# Formation energy and mean nearest-neighbour distance across crystals of space group R-3m that contain tungsten

Listed here are 7 crystals of space group R-3m that contain tungsten, each with its formation energy and mean nearest-neighbour distance as calculated in UPET at the PET-OMat-S level.

```
crystal   formation energy (eV/atom)  mean nearest-neighbour distance (Å)
Ti2VMn4W                      -0.298                               2.5267
CrWN2                         -0.199                               2.0850
Hf2VMn4W                      -0.159                               2.6171
Zr2VMn4W                      -0.091                               2.6323
CrW4                           0.058                               2.6970
TiW                            0.271                               2.8573
CuW                            0.410                               2.7121
```

Crystals with a higher formation energy mostly have a larger mean nearest-neighbour distance as well, although the trend is not strict. The tendency does not hold for CrWN2 and Ti2VMn4W. Although the formation energy of CrWN2 is higher (-0.199 eV/atom against -0.298 eV/atom), its mean nearest-neighbour distance is smaller than that of Ti2VMn4W (2.0850 Å against 2.5267 Å). No steady trend appears in the series Ti2VMn4W 2.5267 Å, Zr2VMn4W 2.6323 Å, Hf2VMn4W 2.6171 Å: as one element is exchanged for the next one down its group, the mean nearest-neighbour distance changes direction along the way.